# Density, minimum optical phonon frequency, volume per atom and maximum zone-centre phonon frequency without LO shift of crystals that contain selenium

We calculated density, minimum optical phonon frequency, volume per atom and maximum zone-centre phonon frequency without LO shift for 9 crystals that contain selenium. All values come from bond-order calculations carried out in LAMMPS.

```
crystal   structure  density (g/cm³)  min. optical phonon at Γ (cm⁻¹)  volume per atom (Å³)  max. phonon at Γ, no LO shift (cm⁻¹)
Cd2TeSe       P-4m2             5.85                             80.0                30.630                                218.42
Cd2TeSe        P3m1             5.84                             55.9                30.671                                214.77
CdSe       wurtzite             5.75                             53.7                27.617                                227.76
Cd3TeSe2     Cmc2_1             5.83                             48.5                29.572                                222.54
Cd6TeSe5         Cm             5.80                             47.7                28.540                                226.24
Cd3TeSe2       P3m1             5.83                             46.3                29.547                                219.01
Cd3Te2Se       P3m1             5.85                             41.1                31.756                                210.84
Cd4TeSe3       P3m1             5.82                             38.5                29.047                                221.18
Cd5Te4Se        R3m             5.85                             27.7                32.661                                208.26
```

As a rule, though not without exceptions, the density is higher for crystals whose volume per atom is larger. A departure from this pattern is seen for Cd2TeSe (P3m1) and Cd2TeSe (P-4m2). Their volumes per atom are 30.671 Å³ and 30.630 Å³, so Cd2TeSe (P3m1) has the larger volume per atom, but the densities are 5.84 g/cm³ and 5.85 g/cm³, so the density of Cd2TeSe (P3m1) is lower. In these calculations the density is found as the ratio of mean atomic mass to volume per atom. When the mass is given in u and the volume in Å³, a factor of 1.6605 converts the ratio to g/cm³.